## Crystals that contain iodine: band gaps

The table lists the band gaps of 8 crystals that contain iodine, calculated with LDA (VWN) in FLEUR. The crystal structures had been relaxed with r2SCAN+rVV10 before these calculations. The column for mean atomic mass is derived from the formula rather than from the calculations. As is usual for LDA (VWN), the calculated band gaps are likely somewhat smaller than measured ones.

| crystal | structure | mean atomic mass (u) | band gap (eV) |
|---|---|---|---|
| SnICl | Pnma | 93.69 | 2.26 |
| PbIF | P4/nmm | 117.70 | 1.60 |
| TlI | P6_3/mmc | 165.64 | 2.59 |
| FeI2 | CdI2 type | 103.21 | 0.00 |
| TlI | CsCl type | 165.64 | 1.47 |
| TlI | Cmcm | 165.64 | 1.87 |
| TlI | rock salt | 165.64 | 1.84 |
| PbICl | Pnma | 123.18 | 2.57 |

No consistent pattern links the mean atomic mass to the band gap in these data.